### Elastic constant C44, minimum optical phonon frequency and volume per atom for a set of crystals that contain indium

The elastic constant C44, minimum optical phonon frequency and volume per atom given below were computed for 17 crystals that contain indium at the PBE level, with Quantum ESPRESSO 7.5 used for all runs.

```
crystal,C44 (GPa),min. optical phonon at Γ (cm⁻¹),volume per atom (Å³)
In2Cd (antifluorite),5.2,79.32,28.681
In2CdO4 (spinel),59.3,82.89,14.382
AlInCdO4 (R3m),27.2,68.75,12.645
La3InSi (Pm-3m),13.2,14.66,37.028
In3BP4 (P-43m),50.5,70.50,22.001
AlInCu2O4 (P-3m1),26.2,51.77,12.153
ScInO3 (P6_3/mmc),62.6,68.27,13.136
AlInP2 (R3m),33.4,78.28,23.482
InBN2 (P-4m2),112.3,241.65,10.191
ScIn3 (Cu3Au type),21.0,85.66,23.330
Al2InAsP2 (P3m1),32.7,56.77,23.473
YInN2 (P4/nmm),112.7,88.17,13.933
InN (wurtzite),47.4,84.43,15.987
AlIn2N3 (P-3m1),100.7,107.68,11.455
ScInN2 (P-4m2),61.4,159.94,15.319
ScInN2 (P4/mmm),126.0,144.81,12.278
BaIn2SbP (P6_3mc),23.3,27.28,32.864
```

Where a crystal has a higher elastic constant C44 than another, its volume per atom is in most cases smaller. A counterexample is given by ScInN2 (P-4m2) and AlInCu2O4. Although ScInN2 (P-4m2) has the higher elastic constant C44 (61.4 GPa against 26.2 GPa), a larger volume per atom is obtained for it (15.319 Å³ against 12.153 Å³). The same is seen when In3BP4 is compared with AlInCdO4. Although the elastic constant C44 of In3BP4 is higher (50.5 GPa vs. 27.2 GPa), the volume per atom of In3BP4 is larger, at 22.001 Å³ compared with 12.645 Å³ for AlInCdO4.